### Single layers that contain sulfur: work function and mean nearest-neighbour distance

Below are work function and mean nearest-neighbour distance for 12 single layers that contain sulfur, as obtained from calculations with PBE in Quantum ESPRESSO.

```
crystal     work function (eV)  mean nearest-neighbour distance (Å)
VS2                      5.507                               2.3516
NbVS4                    5.524                               2.4072
TiSeS                    5.525                               2.4684
ZrMoS4                   6.150                               2.4611
FeS                      4.906                               2.1675
VMoS4                    5.962                               2.3686
TaNbS4                   5.178                               2.4781
Nb2WMoS8                 6.003                               2.4395
ZrWS4                    6.046                               2.4600
GeSeS                    5.793                               2.4945
CrCo3S4Br4               5.748                               2.3178
HfVSe2S2                 5.659                               2.4822
```

The largest mean nearest-neighbour distance in the table belongs to GeSeS (2.4945 Å), the smallest to FeS (2.1675 Å). No clear relation between mean nearest-neighbour distance and work function is seen in this table.